### Crystals that contain oxygen: calculated linear thermal expansion coefficient at 300 K and elastic constant C11

I ran r2SCAN calculations in VASP for 20 crystals that contain oxygen, and the table below gives the linear thermal expansion coefficient at 300 K and elastic constant C11 that came out of them.

\begin{tabular}{lrrr}
\hline
crystal & structure & linear thermal expansion at 300 K (×10⁻⁶/K) & C11 (GPa) \\
\hline
SiO2 & Pa-3 & 4.46 & 698.4 \\
SnO2 & Pa-3 & 4.64 & 384.5 \\
ScAlO3 & R3c & 5.23 & 404.5 \\
CoPtO2 & R-3m & 5.27 & 391.2 \\
GeO2 & Pa-3 & 5.63 & 512.0 \\
AlGaO3 & R3c & 5.76 & 460.2 \\
CoPdO2 & R-3m & 5.82 & 343.4 \\
Ga2O3 & R-3c & 6.49 & 403.1 \\
AlBiO3 & R3c & 7.26 & 318.3 \\
Ba2HfTiO6 & Fm-3m & 8.46 & 325.9 \\
Ba2NbAlO6 & Fm-3m & 8.67 & 272.2 \\
Ba2TiSnO6 & Fm-3m & 8.70 & 299.4 \\
Ba2ZrTiO6 & Fm-3m & 9.11 & 316.6 \\
MgO & rock salt & 9.86 & 321.0 \\
HfO2 & P4\_2/nmc & 10.05 & 407.8 \\
SiO2 & P3\_221 & 10.63 & 86.2 \\
Sc3GaO & Pm-3m & 10.92 & 215.5 \\
Sc3InO & Pm-3m & 11.26 & 185.5 \\
La2O3 & P-3m1 & 13.29 & 211.1 \\
SrAgO2 & P4/mmm & 15.18 & 277.4 \\
\hline
\end{tabular}

The linear thermal expansion coefficient at 300 K and the elastic constant C11 broadly run against each other here, so that a larger linear thermal expansion coefficient at 300 K usually comes with a lower elastic constant C11. HfO2 and AlBiO3 go against the trend. With a linear thermal expansion coefficient at 300 K of 10.05 ×10⁻⁶/K, HfO2 lies above AlBiO3 at 7.26 ×10⁻⁶/K, while its elastic constant C11 is higher, at 407.8 GPa against 318.3 GPa. The series SiO2 (Pa-3) 4.46 ×10⁻⁶/K, GeO2 5.63 ×10⁻⁶/K, SnO2 4.64 ×10⁻⁶/K, in which a single element is replaced by the next one down its group, shows the linear thermal expansion coefficient at 300 K going up at some steps and down at others.